The values in the following table, the density and volume per atom of 8 elemental crystals, were obtained from B86bPBE calculations in ABACUS 3.10.1.

| crystal | density (g/cm³) | volume per atom (Å³) |
|---|---|---|
| Ge (diamond) | 5.00 | 24.12 |
| W (bcc) | 18.81 | 16.23 |
| Ge (I4_1/amd) | 6.17 | 19.53 |
| Pt (fcc) | 20.54 | 15.77 |
| Pd (fcc) | 11.45 | 15.44 |
| Pb (fcc) | 10.55 | 32.60 |
| C (diamond) | 3.49 | 5.72 |
| Li (bcc) | 0.57 | 20.37 |

At 32.60 Å³, the volume per atom of Pb is the largest in the table. At the other end stands C, whose volume per atom of 5.72 Å³ is the smallest. For these crystals, there is no evident connection between the volume per atom and the density. The density of a crystal is its mean atomic mass divided by its volume per atom. With the mass in u and the volume in Å³, multiplying this ratio by 1.6605 gives the density in g/cm³.